The table lists the ionisation energy, band gap and electron affinity of 6 films that contain oxygen, calculated with B3LYP in the unnamed plane-wave code. Structures were not relaxed with the method used here but earlier, with PBE.

```
crystal       crystal structure    film  ionisation energy (eV)  band gap (eV)  electron affinity (eV)
CO2(001)               P4_12_12  16.9 Å                    10.7            8.0                   2.759
Zr3HfO8(010)               Immm  10.4 Å                     8.2            4.4                   3.779
V2Cd2O7(110)               C2/m  16.6 Å                     8.3            4.3                   4.047
TiO2(001)                  Pnma  18.1 Å                     7.7            4.3                   3.478
HfTiO4(100)                C2/m  18.3 Å                     6.8            4.0                   2.803
TaAlN2O(010)                 Cc   6.1 Å                     5.9            2.6                   3.264
```

In most cases, a crystal with a higher ionisation energy also has a larger band gap. Against this tendency, V2Cd2O7(110) has a higher ionisation energy than Zr3HfO8(010) (8.3 eV against 8.2 eV) and still a smaller band gap (4.3 eV against 4.4 eV).